Table of change in volume per atom and distance to the site's neighbours for point defects in crystals that contain mercury

In this experiment 10 point defects in crystals that contain mercury were calculated with MACE-MPA-0 in MACE, and their change in volume per atom and distance to the site's neighbours are set out below.

\begin{tabular}{lrrrr}
\hline
crystal & crystal structure & defect & change in volume (\%) & mean distance to neighbours (Å) \\
\hline
HgGeN2 & P3m1 & 25\% Li & -4.7 & 2.084 \\
Cd3HgS4 & Amm2 & Ga-doped, cell of 32 atoms & -1.6 & 2.341 \\
Zn2CdHgS4 & P3m1 & Mn-doped, cell of 32 atoms & 0.4 & 2.434 \\
Cd3Hg3Te4S2 & Pm & P-doped, cell of 24 atoms & -3.1 & 2.515 \\
MgHgS2 & P-4m2 & Au-doped, cell of 32 atoms & -0.7 & 2.528 \\
Cu2HgSnS4 & I-42m & Pb-doped, cell of 32 atoms & 1.0 & 2.622 \\
CuAgHgI4 & P222 & Ga-doped, cell of 28 atoms & -0.5 & 2.687 \\
HgPt2Se3 & P-3m1 & 12.5\% Au & -0.4 & 2.693 \\
HgPd & P4/mmm & 10\% Au & 1.1 & 2.983 \\
CdHg2Te3 & P3m1 & I-doped, cell of 24 atoms & 2.5 & 3.196 \\
\hline
\end{tabular}

I-doped CdHg2Te3 shows the largest distance to the site's neighbours in the table (3.196 Å), HgGeN2 with 25% Li the smallest (2.084 Å). Sorting the table by change in volume per atom shows the distance to the site's neighbours increasing for the most part. The tendency fails for Mn-doped Zn2CdHgS4 relative to Au-doped MgHgS2: the change in volume per atom is larger for Mn-doped Zn2CdHgS4 (0.4 %, as against -0.7 %), whereas the distance to the site's neighbours is smaller (2.434 Å, as against 2.528 Å).